# Calculated elastic constant C44 and density of crystals of space group I4/mmm

The following table contains the elastic constant C44 and density of 19 crystals of space group I4/mmm. None of the values are measured. They were obtained from calculations with MACE-MPA-0 in MACE 0.3.16.

```
crystal    C44 (GPa)  density (g/cm³)
Hf4VC5         154.8            11.44
Y2Sc3N5        149.4             4.91
Fe2Pd3Pt2       94.3            13.30
TaPt2           92.8            19.18
CoPd8           87.9            11.16
TiNbSi4         83.8             4.25
YNbSi4          73.9             4.32
Nb3Pd4          70.6            10.04
NbP2            69.0             6.00
ZrMn4Al8        62.8             4.64
V7Mn            43.8             6.60
MgAu2           42.1            12.69
ZrCo2Pt2        40.0            12.39
HoIr2Sn2        37.9            12.32
Co2Si2Ge        33.8             5.86
AgHg4Pd4        33.5            13.39
Na5Ag3O4        16.7             4.12
Ru2Ge3          13.8             9.55
InCd2AsO2        2.8             6.81
```

No clear connection between the density and the elastic constant C44 can be seen among these crystals.